The table lists the maximum zone-centre phonon frequency without LO shift and entropy at 298 K of 18 crystals of three elements, calculated with PET-OMAD-S in UPET 0.3.1.

| crystal | max. phonon at Γ, no LO shift (cm⁻¹) | entropy at 298 K (J/(K·mol of atoms)) |
|---|---|---|
| SrCu2Se2 (I4/mmm) | 179.69 | 42.52 |
| Sc3InO (Pm-3m) | 495.37 | 26.76 |
| GaIn3Sb4 (P-43m) | 190.82 | 43.10 |
| TiTaAl6 (Cmmm) | 369.17 | 23.85 |
| LiGa2Ir (Heusler) | 369.43 | 32.78 |
| SrAu2Si2 (I4/mmm) | 386.55 | 38.39 |
| K2HgO2 (I4/mmm) | 621.83 | 35.21 |
| HfTaC2 (P4/mmm) | 632.93 | 20.31 |
| Ga3P2N (P3m1) | 557.32 | 25.10 |
| LiTlGe (half-Heusler) | 227.41 | 39.60 |
| AlBP2 (R3m) | 697.23 | 16.58 |
| Ca2MgPd2 (Immm) | 287.24 | 36.95 |
| Al2NiMo (Heusler) | 326.00 | 28.09 |
| Li2AlAg (F-43m) | 397.84 | 27.15 |
| BaFe2As2 (I4/mmm) | 314.87 | 32.24 |
| Al2GaP3 (P3m1) | 432.95 | 23.53 |
| NaAlSi (P4/nmm) | 392.84 | 28.64 |
| Ca2ZnN2 (I4/mmm) | 671.33 | 24.08 |

The lowest maximum zone-centre phonon frequency without LO shift in the table is that of SrCu2Se2 (179.69 cm⁻¹), and the highest maximum zone-centre phonon frequency without LO shift is that of AlBP2 (697.23 cm⁻¹). Crystals with a higher entropy at 298 K tend to have a lower maximum zone-centre phonon frequency without LO shift. The tendency does not hold for K2HgO2 relative to TiTaAl6: with 35.21 J/(K·mol of atoms) against 23.85 J/(K·mol of atoms), K2HgO2 has the higher entropy at 298 K, but its maximum zone-centre phonon frequency without LO shift of 621.83 cm⁻¹ is higher than that of TiTaAl6, 369.17 cm⁻¹.